### Crystals of space group R-3m: calculated minimum direct gap and density

The minimum direct gap and density of 14 crystals of space group R-3m were calculated with HSE06, using VASP, and are collected in the table.

\begin{tabular}{lrr}
\hline
crystal & minimum direct gap (eV) & density (g/cm³) \\
\hline
ScAuO2 & 3.00 & 8.2 \\
GaInN2 & 1.89 & 8.1 \\
CaHfN2 & 2.35 & 7.9 \\
InAuS2 & 2.14 & 6.5 \\
ScAuSe2 & 2.47 & 6.3 \\
ScAuTe2 & 1.64 & 6.3 \\
AlAuS2 & 3.08 & 6.2 \\
SrZrN2 & 1.72 & 5.9 \\
MgZrN2 & 3.22 & 5.2 \\
BaSnF6 & 7.51 & 5.0 \\
MgTiN2 & 2.59 & 4.3 \\
SrCaO2 & 5.20 & 4.3 \\
SrZnO2 & 4.42 & 4.0 \\
NaN3 & 5.90 & 1.8 \\
\hline
\end{tabular}

The data show a tendency for the minimum direct gap to be smaller in crystals whose density is higher. The tendency does not hold for ScAuO2 relative to SrZrN2: with 8.2 g/cm³ against 5.9 g/cm³, ScAuO2 has the higher density, but its minimum direct gap of 3.00 eV is larger than that of SrZrN2, 1.72 eV. The density of ScAuO2, 8.2 g/cm³, is the highest density in the set. At the other end lies NaN3, with 1.8 g/cm³.